What follows is a table of 13 films with (11-20) faces with their band gap, ionisation energy and electron affinity. None of the values is measured. All were calculated at the r2SCAN level using VASP 6.6.1.

| crystal | crystal structure | film | band gap (eV) | ionisation energy (eV) | electron affinity (eV) |
|---|---|---|---|---|---|
| CsCd4As3(11-20) | R-3m | 11.2 Å | 0.2 | 4.02 | 3.806 |
| Hg5Te2S3(11-20) | R3m | 6.6 Å | 1.3 | 5.64 | 4.349 |
| Ge5C(11-20) | P3m1 | 3.8 Å | 0.5 | 4.85 | 4.313 |
| Si3Ge(11-20) | R3m | 7.8 Å, H-capped | 1.4 | 4.80 | 3.374 |
| LaSeF(11-20) | P6_3/mmc | 8.4 Å | 2.5 | 5.21 | 2.731 |
| Si2GeSn(11-20) | R3m | 10.3 Å, H-capped | 1.3 | 4.63 | 3.374 |
| GeTe(11-20) | R3m | 4.2 Å | 0.7 | 4.82 | 4.087 |
| TiSi3C4(11-20) | P3m1 | 7.8 Å | 1.0 | 4.79 | 3.793 |
| ZnCd4Te5(11-20) | R3m | 9.1 Å | 1.9 | 5.55 | 3.650 |
| Pb2TeS(11-20) | R-3m | 4.4 Å | 1.8 | 4.95 | 3.186 |
| MgZn4Te5(11-20) | R3m | 8.7 Å | 2.4 | 5.58 | 3.140 |
| Li2S(11-20) | P6_3/mmc | 9.7 Å | 3.8 | 5.27 | 1.488 |
| Ca2BrN(11-20) | R-3m | 5.5 Å | 0.9 | 2.91 | 2.047 |

On the whole, crystals with a larger band gap have a smaller electron affinity, though there are exceptions. One exception is ZnCd4Te5(11-20) compared with Ca2BrN(11-20). Although the band gap of ZnCd4Te5(11-20) is larger, at 1.9 eV against 0.9 eV, its electron affinity of 3.650 eV is larger than the 2.047 eV of Ca2BrN(11-20). Hg5Te2S3(11-20) and CsCd4As3(11-20) also fail to follow the pattern. The values 1.3 eV and 0.2 eV give Hg5Te2S3(11-20) the larger band gap, but Hg5Te2S3(11-20) reaches an electron affinity of 4.349 eV, which is larger than the 3.806 eV of CsCd4As3(11-20). Of all the crystals listed, Li2S(11-20) has the largest band gap (3.8 eV) and CsCd4As3(11-20) the smallest (0.2 eV).